## Mean nearest-neighbour distance and density of crystals of four elements, calculated values

Calculated values of the mean nearest-neighbour distance and density are reported here for 13 crystals of four elements. All calculations used PBE+D3(BJ) as implemented in VASP 6.6.1.

| crystal | mean nearest-neighbour distance (Å) | density (g/cm³) |
|---|---|---|
| InBi3Se3S3 (R3m) | 2.7876 | 6.863 |
| Bi2IBrO2 (P4mm) | 2.6556 | 8.011 |
| TaWTe2Se2 (P3m1) | 2.6502 | 9.520 |
| NbPtTe2Se2 (Pm) | 2.6313 | 8.537 |
| ZrPtSe3S (P3m1) | 2.5583 | 7.038 |
| ZrWSe2S2 (P3m1) | 2.5271 | 6.675 |
| Mo4Te3SeS4 (P3m1) | 2.5226 | 6.758 |
| Hf2W2Se3S5 (P3m1) | 2.5183 | 7.701 |
| NbW3Se4S4 (R3m) | 2.4542 | 8.108 |
| WMo3Se4S4 (Pm) | 2.4421 | 6.816 |
| TiNbW2S8 (P3m1) | 2.4225 | 5.922 |
| TaFeP2Cl2 (P-6m2) | 2.3972 | 6.183 |
| KAlNCl (R3m) | 2.1557 | 1.871 |

In terms of density, TaWTe2Se2 (9.520 g/cm³) and KAlNCl (1.871 g/cm³) mark the two ends of the range. Density and mean nearest-neighbour distance broadly go together in this set, with a higher density usually matched by a larger mean nearest-neighbour distance. NbW3Se4S4 and InBi3Se3S3 run against this tendency. The density of NbW3Se4S4 is higher (8.108 g/cm³ against 6.863 g/cm³), yet its mean nearest-neighbour distance is smaller (2.4542 Å against 2.7876 Å). Averaged over the 9 crystals that contain selenium, the density is 7.557 g/cm³. For the remaining crystals the mean is 5.497 g/cm³.